## Calculated surface energy and mean nearest-neighbour distance of films with (10-10) faces

We report the surface energy and mean nearest-neighbour distance of 13 films with (10-10) faces. The values were obtained from PBE calculations in Quantum ESPRESSO 7.5.

| crystal | crystal structure | film | surface energy (J/m²) | mean nearest-neighbour distance (Å) |
|---|---|---|---|---|
| Pb6SeS5(10-10) | P-3m1 | 7.4 Å | 0.327 | 2.748 |
| Al2Si(10-10) | CdI2 type | 17.2 Å | 0.814 | 2.710 |
| AlAg(10-10) | P-3m1 | 7.7 Å | 0.606 | 2.700 |
| Zn(10-10) | hcp | 9.2 Å | 0.529 | 2.656 |
| NiBi(10-10) | NiAs type | 14.5 Å | 0.661 | 2.650 |
| WAs(10-10) | wurtzite | 7.9 Å | -0.107 | 2.524 |
| InP(10-10) | wurtzite | 3.6 Å | 0.403 | 2.521 |
| AlP(10-10) | wurtzite | 16.8 Å | 0.789 | 2.353 |
| Zr2BC(10-10) | R-3m | 3.9 Å | 2.506 | 2.280 |
| TaMoN2(10-10) | P-3m1 | 5.0 Å | 1.840 | 2.121 |
| TaN(10-10) | P-62m | 10.6 Å | 3.296 | 2.029 |
| ZrTiN2(10-10) | R-3m | 5.4 Å | 2.492 | 1.997 |
| ScGaN2(10-10) | R-3m | 3.6 Å | 1.539 | 1.967 |

The mean nearest-neighbour distance mostly decreases as the surface energy increases, so a higher surface energy usually means a smaller mean nearest-neighbour distance. The tendency does not hold for Al2Si(10-10) and InP(10-10). Although Al2Si(10-10) has a higher surface energy, 0.814 J/m² compared with 0.403 J/m², its mean nearest-neighbour distance of 2.710 Å is larger than the 2.521 Å of InP(10-10). A mean surface energy of 2.292 J/m² is found for the 4 crystals that contain nitrogen, while the other crystals average 0.725 J/m².